Mean nearest-neighbour distance, band gap, surface energy and density of states near the Fermi level across films that contain tellurium

We calculate the mean nearest-neighbour distance, band gap, surface energy and density of states near the Fermi level of 9 films that contain tellurium with PBEsol, using GPAW, and collect the results below.

```
crystal            crystal structure    film  mean nearest-neighbour distance (Å)  band gap (eV)  surface energy (J/m²)  DOS within 0.2 eV of the Fermi level (states/eV per atom)
NiTe(10-10)                NiAs type   6.9 Å                               2.5406            0.0                    0.5                                                      0.545
Pt2Te3Se(010)                     Cm   8.0 Å                               2.5453            0.0                    0.9                                                      0.619
Rh3Te4(001)                     C2/m  17.8 Å                               2.5924            0.0                    1.2                                                      0.650
Ta2GeTe(010)                    Imm2   7.2 Å                               2.6236            0.0                    2.0                                                      0.554
CuTe(110)                  rock salt   5.7 Å                               2.6274            0.0                    0.7                                                      0.744
K2Sn2TeC(11-20)                 P3m1   3.8 Å                               2.7203            0.0                    0.2                                                      0.655
GaIn2Te2Se(11-20)               P3m1   4.2 Å                               2.7266            0.0                    0.3                                                      0.297
GaInTe2(11-20)                  R-3m   8.4 Å                               2.7924            0.0                    0.3                                                      0.386
HfWTe8(100)                     P422  19.4 Å                               2.8334            0.0                    0.2                                                      0.515
```

The surface energy and the mean nearest-neighbour distance mostly move in opposite directions across the table. One exception is Ta2GeTe(010) compared with NiTe(10-10). Its surface energy is higher (2.0 J/m² against 0.5 J/m²), while its mean nearest-neighbour distance is larger (2.6236 Å against 2.5406 Å). GaInTe2(11-20) also breaks the pattern. It has the higher surface energy (0.3 J/m² against 0.2 J/m² for K2Sn2TeC(11-20)), yet its mean nearest-neighbour distance is larger (2.7924 Å against 2.7203 Å).